Using PET-OMAD-S+D3(BJ) as implemented in UPET, we computed the transverse speed of sound and longitudinal speed of sound of 9 crystals of space group Pm. The table below summarizes these values. The mean atomic mass listed here is fixed by the formula and is therefore not an outcome of the calculations.

| crystal | transverse speed of sound (km/s) | longitudinal speed of sound (km/s) | mean atomic mass (u) |
|---|---|---|---|
| MgZn2CdTe4 | 1.8 | 3.58 | 97.2 |
| ZrHf3Pb4S12 | 2.0 | 3.24 | 92.0 |
| Al3Ga2In5As10 | 2.4 | 4.44 | 77.2 |
| MgZn2CdSe4 | 1.9 | 4.07 | 72.9 |
| Ga4In4AsP7 | 2.7 | 5.04 | 64.4 |
| MgZn2CdS4 | 2.4 | 5.02 | 49.5 |
| Y2Sc4GaInN8 | 4.5 | 7.74 | 40.9 |
| SiGe4SnN8 | 3.7 | 6.70 | 39.2 |
| Si2Ge3SnN8 | 3.8 | 7.08 | 36.1 |

As a rule, though not without exceptions, a higher longitudinal speed of sound goes along with a higher transverse speed of sound in this set. Compare MgZn2CdTe4 with ZrHf3Pb4S12. The longitudinal speed of sound is higher for MgZn2CdTe4 (3.58 km/s against 3.24 km/s), but the transverse speed of sound of MgZn2CdTe4 is lower (1.8 km/s against 2.0 km/s).